For 14 crystals that contain oxygen, the minimum direct gaps were calculated with optB88-vdW using VASP 6.6.1. The results are collected in the following table. The geometries were taken from an earlier relaxation carried out with PBE. Mean atomic masses are included for reference. They follow from the formula and are not outputs of the calculations.

\begin{tabular}{lrrr}
\hline
crystal & structure & mean atomic mass (u) & minimum direct gap (eV) \\
\hline
SiO2 & P6\_222 & 20.03 & 5.527 \\
Ba2TiSnO6 & Pmm2 & 53.72 & 2.182 \\
Sr2TiSnO6 & P4/mmm & 43.78 & 2.261 \\
La3Si2N3O4 & Immm & 48.24 & 1.538 \\
TiO2 & I4\_1/amd & 26.62 & 2.397 \\
La3Ge2N3O4 & Immm & 55.67 & 0.686 \\
LiInO2 & I4\_1/amd & 38.44 & 2.411 \\
TaPb2BiO6 & Fm-3m & 90.03 & 1.085 \\
Na2NiO2 & Immm & 27.33 & 1.106 \\
Al3GaO6 & R3 & 24.67 & 4.686 \\
SnSiO4 & I4\_1md & 35.13 & 2.187 \\
SiGe2PbO8 & C2 & 42.38 & 1.626 \\
La3Sn2N3O4 & Immm & 63.35 & 1.625 \\
HfGe2SnO8 & I-4m2 & 47.54 & 2.064 \\
\hline
\end{tabular}

- As a rule, the crystals whose minimum direct gap is larger are those whose mean atomic mass is lower. The tendency is not without exceptions.
- Not every pair follows the trend, however. Ba2TiSnO6 has a larger minimum direct gap than Na2NiO2, with 2.182 eV compared with 1.106 eV, but its mean atomic mass of 53.72 u is higher than the 27.33 u of Na2NiO2.
- Of the crystals in the table, SiO2 has the largest minimum direct gap at 5.527 eV, and La3Ge2N3O4 the smallest at 0.686 eV.
- The sequence La3Si2N3O4 1.538 eV, La3Ge2N3O4 0.686 eV, La3Sn2N3O4 1.625 eV replaces one element by the next heavier member of its group. The minimum direct gap neither rises nor falls consistently along it.
- The 3 crystals that contain nitrogen have a mean minimum direct gap of 1.283 eV, compared with 2.503 eV for the remaining ones.

It should be borne in mind that these calculations do not show whether every crystal listed can be made. Some are known only as hypothetical structures.